**A data brief on crystals that contain sulfur: density, mean nearest-neighbour distance and band gap**

This brief collects calculated values of density, mean nearest-neighbour distance and band gap for 18 crystals that contain sulfur. All calculations were done with revTPSS in VASP.

```
crystal             density (g/cm³)  mean nearest-neighbour distance (Å)  band gap (eV)
WS2 (I-42d)                   6.421                                2.272          0.000
FeS (NiAs type)               6.084                                2.291          0.000
PdS (P4_2/mmc)                6.134                                2.329          0.000
NiS (rock salt)               5.859                                2.343          0.000
Mg2SO (P4/mmm)                2.872                                2.390          3.261
GeS (Pnma)                    4.656                                2.433          0.655
Y2GaInS6 (P-6m2)              3.858                                2.531          0.496
Zr2HfS6 (P-3m1)               5.408                                2.540          0.000
SnS2 (Fd-3m)                  4.312                                2.580          1.291
Yb2SO (P4/mmm)                9.067                                2.621          2.087
Li2BiSbS4 (P4/mmm)            4.751                                2.678          0.000
Mg2TeS (P4/mmm)               3.887                                2.798          1.188
YbS (rock salt)               7.685                                2.809          2.119
NaBiS2 (R-3m)                 5.141                                2.859          1.577
Sn4SeS3 (Pm-3m)               5.410                                2.922          0.000
Sn2TeS (P4/mmm)               5.830                                3.045          0.000
SnPbTeS (P4/mmm)              6.807                                3.075          0.000
Ba2SeS (P4/mmm)               4.603                                3.264          2.129
```

At 3.264 Å, the mean nearest-neighbour distance of Ba2SeS is the largest in the set. At the other end is WS2, with 2.272 Å. Knowing the band gap of a crystal here says little about its mean nearest-neighbour distance.